Densities of states near the Fermi level across crystals that contain niobium

The table lists the densities of states near the Fermi level of 12 crystals that contain niobium, calculated with rev-vdW-DF2 in CP2K 2026.2. The calculations start from structures already relaxed with r2SCAN. Unlike the other columns, the mean atomic mass follows directly from the formula.

\begin{tabular}{lrr}
\hline
crystal & DOS within 0.2 eV of the Fermi level (states/eV per atom) & mean atomic mass (u) \\
\hline
NbIr (Pmma) & 0.968 & 143 \\
Hf3Nb2N5 (R-3m) & 0.342 & 79 \\
HfTaNb2N4 (P3m1) & 0.266 & 75 \\
Ta2Nb3C2N3 (Amm2) & 0.494 & 71 \\
HfTiNb2Si4 (Pm) & 0.490 & 66 \\
ZrTaNb2N4 (P3m1) & 0.266 & 64 \\
TiTaNb2N4 (P3m1) & 0.350 & 59 \\
Nb2PC (P6\_3/mmc) & 0.323 & 57 \\
NbMoN2 (P-6m2) & 0.401 & 54 \\
NbSi3Ge2C2 (Cmm2) & 0.441 & 43 \\
NbO2 (I4\_1/amd) & 0.248 & 42 \\
Ti3Nb2N5 (R-3m) & 0.402 & 40 \\
\hline
\end{tabular}

Sorting by the density of states near the Fermi level leaves the mean atomic mass without any clear pattern. The density of states near the Fermi level peaks at 0.968 states/eV per atom for NbIr and bottoms out at 0.248 states/eV per atom for NbO2.

Such calculations leave open whether all these crystals can be made, and several of them exist only as calculated structures.